## Computed shear modulus and volume per atom across crystals that contain magnesium

Here are 11 crystals that contain magnesium, with their shear modulus and volume per atom as calculated with SevenNet-0 using SevenNet 0.13.0.

| crystal | shear modulus (GPa) | volume per atom (Å³) |
|---|---|---|
| MgCdNF (P3m1) | 19.64 | 15.830 |
| MgMnSe2 (Fd-3m) | 27.42 | 20.745 |
| Mg2ZnCd3O6 (Cm) | 29.06 | 14.491 |
| MgO (P4_2/mnm) | 36.02 | 12.826 |
| MgPd2Pt5 (I4/mmm) | 43.50 | 15.663 |
| MgCoO3 (R-3) | 45.97 | 9.681 |
| MgTiO3 (C2/m) | 49.34 | 11.937 |
| MgSc4ZnO8 (F-43m) | 62.88 | 12.262 |
| Mg2GeSnO6 (R3) | 71.61 | 10.901 |
| MgZrCdGeO6 (R3) | 74.89 | 11.592 |
| MgScB4 (Pmmm) | 80.63 | 9.867 |

As a rule, the shear modulus falls as the volume per atom rises in this table. Not every pair fits. With a volume per atom of 11.592 Å³, MgZrCdGeO6 is ahead of MgCoO3 at 9.681 Å³, but its shear modulus of 74.89 GPa is higher than the 45.97 GPa of MgCoO3.